We calculated the electron affinity and minimum direct gap of 7 films with (001) faces with TPSS, using VASP. The results are collected in the table. Before these calculations, all structures had already been relaxed with PBEsol.

| crystal | crystal structure | film | electron affinity (eV) | minimum direct gap (eV) |
|---|---|---|---|---|
| TiGeO4(001) | P2_1/c | 4.9 Å | 4.5 | 2.7 |
| Si(001) | C2/m | 7.9 Å, H-capped | 3.9 | 1.3 |
| BiS2(001) | C2/m | 4.4 Å | 3.9 | 1.7 |
| TiO2(001) | Pnma | 13.5 Å | 3.8 | 2.9 |
| TaInO4(001) | P2/c | 10.3 Å | 3.8 | 3.0 |
| LuN(001) | rock salt | 9.4 Å | 2.9 | 0.2 |
| Sr2TiO4(001) | I4/mmm | 18.8 Å | 1.9 | 2.3 |

Across the table, the electron affinity gave no clear indication of the minimum direct gap. Of the crystals in the table, TaInO4(001) had the largest minimum direct gap (3.0 eV) and LuN(001) the smallest minimum direct gap (0.2 eV).